Calculated minimum direct gaps for a set of crystals of space group P-6m2

GPAW calculations with PBE0@PBE give the minimum direct gaps of the 8 crystals of space group P-6m2 listed here. The underlying crystal structures were obtained by relaxation with r2SCAN+D3(BJ). The mean atomic mass is not a calculated result but follows from the formula.

| crystal | minimum direct gap (eV) | mean atomic mass (u) |
|---|---|---|
| AlSe | 3.591 | 52.98 |
| InSe | 1.696 | 96.90 |
| In2SeS | 1.933 | 85.17 |
| GaSe | 2.421 | 74.35 |
| WMoS4 | 2.751 | 68.01 |
| MoSnS4 | 2.224 | 57.15 |
| Al2SeS | 3.784 | 41.25 |
| Ga2SeS | 2.724 | 62.62 |

A higher mean atomic mass tends to go with a smaller minimum direct gap. Counter to this, the minimum direct gap of WMoS4 (2.751 eV) is larger than that of MoSnS4 (2.224 eV), although WMoS4 has the higher mean atomic mass (68.01 u against 57.15 u). The minimum direct gap is largest for Al2SeS, at 3.784 eV, and smallest for InSe, at 1.696 eV. In the series Al2SeS 3.784 eV, Ga2SeS 2.724 eV, In2SeS 1.933 eV, the minimum direct gap decreases steadily.